# Table of density, effective electron mass and band gap for crystals of space group I-4

Below are the density, effective electron mass and band gap for 15 crystals of space group I-4. All values were calculated with PBE using the unnamed code. Keep in mind that PBE usually gives band gaps smaller than those measured.

```json
[
  {"crystal": "Zn2SiGeAs4", "density (g/cm³)": 4.833, "electron mass (mₑ)": 0.03, "band gap (eV)": 0.4},
  {"crystal": "GaInHgTe4", "density (g/cm³)": 5.921, "electron mass (mₑ)": 0.08, "band gap (eV)": 0.6},
  {"crystal": "GaAuGeSe4", "density (g/cm³)": 6.003, "electron mass (mₑ)": 0.09, "band gap (eV)": 0.6},
  {"crystal": "KIn2AgTe4", "density (g/cm³)": 4.619, "electron mass (mₑ)": 0.10, "band gap (eV)": 0.5},
  {"crystal": "KIn2AgS4", "density (g/cm³)": 3.740, "electron mass (mₑ)": 0.18, "band gap (eV)": 0.9},
  {"crystal": "AlGaAg2S4", "density (g/cm³)": 4.179, "electron mass (mₑ)": 0.18, "band gap (eV)": 1.4},
  {"crystal": "ZnHgSiS4", "density (g/cm³)": 4.284, "electron mass (mₑ)": 0.23, "band gap (eV)": 1.7},
  {"crystal": "ZrGeSn2O8", "density (g/cm³)": 6.491, "electron mass (mₑ)": 0.27, "band gap (eV)": 1.9},
  {"crystal": "Li2CdSiS4", "density (g/cm³)": 2.759, "electron mass (mₑ)": 0.36, "band gap (eV)": 3.1},
  {"crystal": "BaCaHfSnO6", "density (g/cm³)": 6.820, "electron mass (mₑ)": 0.40, "band gap (eV)": 3.8},
  {"crystal": "ZrSi5N8", "density (g/cm³)": 3.800, "electron mass (mₑ)": 0.44, "band gap (eV)": 3.3},
  {"crystal": "ZrZnCu2S4", "density (g/cm³)": 4.211, "electron mass (mₑ)": 0.64, "band gap (eV)": 1.1},
  {"crystal": "Si5GeN8", "density (g/cm³)": 3.834, "electron mass (mₑ)": 0.74, "band gap (eV)": 3.5},
  {"crystal": "WMoPb2O8", "density (g/cm³)": 7.280, "electron mass (mₑ)": 1.20, "band gap (eV)": 3.0},
  {"crystal": "YPS4", "density (g/cm³)": 2.797, "electron mass (mₑ)": 2.30, "band gap (eV)": 1.8}
]
```

The density and the effective electron mass show no clear relation in this table. Although Li2CdSiS4 and YPS4 match closely in density, at 2.759 g/cm³ and 2.797 g/cm³, their effective electron mass is clearly different, 0.36 mₑ against 2.30 mₑ. Averaged over the 3 crystals that contain oxygen, the density is 6.864 g/cm³, compared with 4.248 g/cm³ for the rest.